The density and volume per atom given here for 11 crystals of three elements are results of BEEF-vdW calculations carried out with VASP. Unlike the other values, the mean atomic mass is obtained from the formula alone.

| crystal | structure | density (g/cm³) | volume per atom (Å³) | mean atomic mass (u) |
|---|---|---|---|---|
| Al3InP4 | Amm2 | 2.994 | 22.159 | 40 |
| TiAlCu | Imma | 5.158 | 14.852 | 46 |
| HfSnO4 | I4_1/a | 8.539 | 11.707 | 60 |
| Fe2CoSn | F-43m | 8.866 | 13.548 | 72 |
| HfNiSi2 | Pmn2_1 | 8.572 | 14.207 | 73 |
| AlCuPd2 | Heusler | 8.838 | 14.251 | 76 |
| Cu4TeSe5 | I4/m | 6.559 | 19.661 | 78 |
| W4Si3Ge5 | Imm2 | 11.089 | 14.759 | 99 |
| TaCo2Ru | P4/mmm | 12.682 | 13.090 | 100 |
| In5Sb2As3 | Imm2 | 5.249 | 32.976 | 104 |
| Cu2SnTe3 | Imm2 | 5.712 | 30.456 | 105 |

Crystals with a higher density tend to have a smaller volume per atom. This does not hold for W4Si3Ge5 and HfSnO4. The density of W4Si3Ge5 is higher, 11.089 g/cm³ against 8.539 g/cm³, while its volume per atom is larger, 14.759 Å³ against 11.707 Å³. W4Si3Ge5 is denser than HfSnO4 even though its volume per atom is larger. This is explained by the heavier atoms of W4Si3Ge5: their mean atomic mass is 99 u, against 60 u for HfSnO4. A further exception is found for In5Sb2As3 and Al3InP4: the density of In5Sb2As3 is higher (5.249 g/cm³ against 2.994 g/cm³), yet its volume per atom is larger than that of Al3InP4 (32.976 Å³ against 22.159 Å³). A mean atomic mass of 104 u is found for In5Sb2As3, compared with 40 u for Al3InP4. This difference outweighs the larger volume per atom of In5Sb2As3, and so In5Sb2As3 is the denser of the two. Among the crystals listed, the volume per atom is largest for In5Sb2As3 at 32.976 Å³ and smallest for HfSnO4 at 11.707 Å³.